**Computed defect formation energy and maximum shift of a host atom for strontium interstitials**

Listed below are 6 strontium interstitials with their defect formation energy and maximum shift of a host atom, all calculated with PBEsol using VASP.

```
crystal,crystal structure,defect,defect formation energy (eV),max. shift of a host atom (Å)
SrCu2Sb2,P4/nmm,"Sr interstitial, cell of 31 atoms",2.99,2.516
SrPd2AsP,I4mm,"Sr interstitial, cell of 26 atoms",3.52,2.476
SrAl2Si2,P-3m1,"Sr interstitial, cell of 31 atoms",1.69,0.216
SrPd2Ge2,I4/mmm,"Sr interstitial, cell of 26 atoms",3.31,1.387
SrAl4O7,C2/c,"Sr interstitial, cell of 25 atoms",2.03,1.544
SrHfN2,R-3m,"Sr interstitial, cell of 29 atoms",8.11,0.519
```

Within this table, the maximum shift of a host atom cannot be read from the defect formation energy. Of all entries, the Sr interstitial in SrCu2Sb2 has the largest maximum shift of a host atom (2.516 Å) and the Sr interstitial in SrAl2Si2 the smallest maximum shift of a host atom (0.216 Å).